## Outward shift of the neighbours, maximum shift of a host atom and defect formation energy for a set of tin vacancies

The table below gives the outward shift of the neighbours, maximum shift of a host atom and defect formation energy of 15 tin vacancies, calculated with PET-MAD-S 1.6 in UPET.

| crystal | crystal structure | defect | mean outward shift of neighbours (Å) | max. shift of a host atom (Å) | defect formation energy (eV) |
|---|---|---|---|---|---|
| ZrSn3S8 | R-3m | Sn vacancy, cell of 23 atoms | -0.19 | 0.83 | 3.0 |
| SiSn | Cm | Sn vacancy (site 3 of 4), cell of 31 atoms | -0.51 | 0.60 | 1.4 |
| Ge7Sn | Pmm2 | Sn vacancy, cell of 31 atoms | -0.46 | 0.58 | 2.3 |
| Si2Ge7Sn | R3m | Sn vacancy, cell of 39 atoms | -0.44 | 0.51 | 2.2 |
| SiGe6Sn3 | R3m | Sn vacancy (site 2 of 3), cell of 29 atoms | -0.46 | 0.49 | 2.4 |
| GeSn | zinc blende | Sn vacancy, cell of 31 atoms | -0.49 | 0.49 | 2.9 |
| Ag3Au3Sn2 | P-6m2 | Sn vacancy (site 2 of 2), cell of 23 atoms | -0.11 | 0.43 | 0.7 |
| Pt2SnTe6 | P-3m1 | Sn vacancy, cell of 35 atoms | -0.11 | 0.42 | 2.3 |
| AgSnBi | R-3m | Sn vacancy, cell of 23 atoms | -0.20 | 0.36 | 1.5 |
| NbSnS2 | P6_3/mmc | Sn vacancy, cell of 31 atoms | -0.03 | 0.28 | 0.8 |
| MgSn2Pb2Se5 | Imm2 | Sn vacancy (site 2 of 2), cell of 29 atoms | 0.10 | 0.27 | 0.6 |
| ZrSnTe | P4/nmm | Sn vacancy, cell of 23 atoms | -0.06 | 0.20 | 1.0 |
| Sn4As3 | R-3m | Sn vacancy (6-fold site), cell of 27 atoms | 0.06 | 0.13 | 0.8 |
| Cu3Sn | P6_3/mmc | Sn vacancy, cell of 23 atoms | -0.06 | 0.11 | 1.6 |
| Nb3Sn | Pm-3n | Sn vacancy, cell of 31 atoms | -0.07 | 0.07 | 4.3 |

Of the crystals in the table, the Sn vacancy in ZrSn3S8 has the largest maximum shift of a host atom, at 0.83 Å, and the Sn vacancy in Nb3Sn has the smallest maximum shift of a host atom, at 0.07 Å. There is a general tendency for the maximum shift of a host atom to be smaller where the outward shift of the neighbours is larger. For the Sn vacancy in ZrSn3S8 and the Sn vacancy in GeSn the tendency is reversed. The outward shift of the neighbours is -0.19 Å for the Sn vacancy in ZrSn3S8 and -0.49 Å for the Sn vacancy in GeSn, while the maximum shift of a host atom is 0.83 Å and 0.49 Å, so that the maximum shift of a host atom of the Sn vacancy in ZrSn3S8 is larger despite its larger outward shift of the neighbours. Averaged over the 3 crystals that contain silicon, the maximum shift of a host atom is 0.53 Å. For the remaining crystals it is 0.35 Å. I have treated the defects as neutral, and the energies are stated relative to the pure elements, with which atoms are exchanged.